Here we have 16 point defects in crystals that contain vanadium, and for each of them the distance to the site's neighbours, change in volume per atom and density of states near the Fermi level as calculated with r2SCAN. The calculations were run in the unnamed plane-wave code.

| crystal | crystal structure | defect | mean distance to neighbours (Å) | change in volume (%) | DOS within 0.4 eV of the Fermi level (states/eV per atom) |
|---|---|---|---|---|---|
| V3Pt | Pm-3n | Co-doped, cell of 32 atoms | 2.6055 | -1.21 | 1.153 |
| TaV2 | cubic Laves | W-doped, cell of 24 atoms | 2.9561 | -0.78 | 1.286 |
| Ta2VN3 | P3 | 8.33% Ti | 2.1416 | -0.66 | 0.151 |
| TaVC2 | R-3m | W-doped, cell of 28 atoms | 2.1873 | -0.48 | 0.410 |
| ZrVN2 | P-3m1 | Ta-doped, −4.5% biaxial strain in the (0001) plane, cell of 36 atoms | 2.2562 | -0.27 | 0.501 |
| VWN2 | Imm2 | Ni-doped, cell of 32 atoms | 2.2271 | 0.19 | 0.395 |
| Ti3VAl2C2 | P3m1 | Ta-doped, cell of 32 atoms | 2.1358 | 0.25 | 0.417 |
| VIr3 | Cu3Au type | Ti-doped, cell of 32 atoms | 2.7209 | 0.41 | 0.547 |
| VPt3 | I4/mmm | 3.7% Au | 2.7833 | 0.48 | 0.808 |
| V3Pd | Pm-3n | Mo-doped, cell of 32 atoms | 2.7990 | 0.58 | 1.261 |
| VC | rock salt | 6.25% Ti | 2.1011 | 0.79 | 0.522 |
| V | bcc | Ti-doped, cell of 32 atoms | 2.6515 | 0.80 | 1.595 |
| V3Co | Pm-3n | W-doped, cell of 32 atoms | 2.7087 | 0.83 | 0.998 |
| Ti3VSi2Ge2 | Pmmm | In-doped, cell of 32 atoms | 2.8206 | 1.18 | 0.606 |
| VO2 | P4_2/mnm | Mo-doped, cell of 24 atoms | 1.9261 | 2.84 | 0.370 |
| TiVSiGe | Pmm2 | 25% In | 2.8272 | 4.17 | 0.678 |

If we compare the density of states near the Fermi level with the distance to the site's neighbours, we find that the two rise together for the most part. The tendency does not always hold. For Ti-doped V the density of states near the Fermi level is 1.595 states/eV per atom, for TiVSiGe with 25% In it is 0.678 states/eV per atom. The distance to the site's neighbours of Ti-doped V is 2.6515 Å, which is smaller than the 2.8272 Å of TiVSiGe with 25% In. Among the crystals, 3 contain carbon. Their mean distance to the site's neighbours is 2.1414 Å, whereas that of the others is 2.5711 Å. The largest distance to the site's neighbours in the table belongs to W-doped TaV2, at 2.9561 Å, and the smallest to Mo-doped VO2, at 1.9261 Å.